Calculations with UPET 0.3.1 at the PET-OMAD-S level yielded the mean nearest-neighbour distance and density reported below for 9 crystals of space group C222. The column of mean atomic masses is derived from the formulas and is not a result of the calculations.

```
crystal	mean nearest-neighbour distance (Å)	density (g/cm³)	mean atomic mass (u)
V2WGe6	2.581	9.216	80
AlGa5P6	2.356	3.852	47
AlGa2P3	2.358	3.548	43
TiV2Si6	2.485	4.557	35
Mg2ZnCd3Te6	2.734	5.128	101
TiSi2O6	1.643	2.349	22
TiNb2Si6	2.548	5.220	45
Ti2GeO6	1.769	2.602	29
TiTa2Si6	2.545	7.538	64
```

The mean nearest-neighbour distance is largest for Mg2ZnCd3Te6 (2.734 Å) and smallest for TiSi2O6 (1.643 Å). The density and the mean nearest-neighbour distance tend to increase together, so that crystals whose density is higher mostly show a larger mean nearest-neighbour distance.

For TiTa2Si6 and Mg2ZnCd3Te6 the tendency does not hold. With 7.538 g/cm³, the density of TiTa2Si6 is higher than the 5.128 g/cm³ of Mg2ZnCd3Te6, yet its mean nearest-neighbour distance, 2.545 Å, is smaller than 2.734 Å. Replacing one element by its heavier group neighbour does not change the mean nearest-neighbour distance in a consistent direction along the series TiV2Si6 2.485 Å, TiNb2Si6 2.548 Å, TiTa2Si6 2.545 Å.